For 8 films that contain niobium, we collect here the electron affinity, ionisation energy and minimum direct gap as calculated with LDA using SIESTA. Before these calculations, all structures were relaxed with PBEsol.

| crystal | crystal structure | film | electron affinity (eV) | ionisation energy (eV) | minimum direct gap (eV) |
|---|---|---|---|---|---|
| NbVO5(010) | Cm | 5.6 Å | 5.06 | 6.76 | 1.8 |
| TaNbAg2O6(11-20) | R-3 | 5.5 Å | 3.73 | 5.99 | 2.4 |
| NaNbO3(11-20) | R3c | 11.0 Å | 4.24 | 6.67 | 2.4 |
| NbAlO4(010) | Pnc2 | 9.2 Å | 4.74 | 7.48 | 2.7 |
| LiNbS3(11-20) | R-3 | 12.3 Å | 5.38 | 6.35 | 1.0 |
| LiNbO3(11-20) | R3c | 10.3 Å | 4.16 | 7.16 | 3.0 |
| YNbO4(001) | P2/c | 5.3 Å | 3.33 | 7.41 | 4.1 |
| NbGaO4(100) | C2/m | 6.0 Å | 4.28 | 7.83 | 3.6 |

At one end of the range sits NbGaO4(100), with an ionisation energy of 7.83 eV. At the other end is TaNbAg2O6(11-20), with 5.99 eV. There is a general trend for the minimum direct gap to be larger where the ionisation energy is higher. Still, there are departures from the trend, such as NbVO5(010) and TaNbAg2O6(11-20). Here NbVO5(010) has the higher ionisation energy, at 6.76 eV against 5.99 eV, while its minimum direct gap is smaller, at 1.8 eV against 2.4 eV. Compare NbAlO4(010) (ionisation energy 7.48 eV, minimum direct gap 2.7 eV) with YNbO4(001) (ionisation energy 7.41 eV, minimum direct gap 4.1 eV): nearly equal in ionisation energy, yet clearly apart in minimum direct gap.